For 9 crystals of space group Pn-3m, volume per atom and density were calculated with PBEsol, using VASP. The table gives the results.

```
crystal  volume per atom (Å³)  density (g/cm³)
Zr2O                    18.44              6.0
Pb2O                    25.95              9.2
Zn2O                    15.33              5.3
Pb2Se                   43.82              6.2
Li2O                    11.81              1.4
Sn2O                    22.32              6.3
Ti2H                    12.20              4.4
Cu2O                    12.63              6.3
C2O                      8.71              2.5
```

Density and volume per atom tend to rise together. A higher density usually comes with a larger volume per atom. The tendency does not always hold. For Cu2O, the density is higher than for Zr2O (6.3 g/cm³ against 6.0 g/cm³), and still its volume per atom is smaller (12.63 Å³ against 18.44 Å³).

For reference: density equals mean atomic mass over volume per atom, times 1.6605 to convert u/Å³ to g/cm³. Pb2Se and Cu2O have nearly the same density, 6.2 g/cm³ and 6.3 g/cm³. Their volume per atom differs clearly: 43.82 Å³ against 12.63 Å³.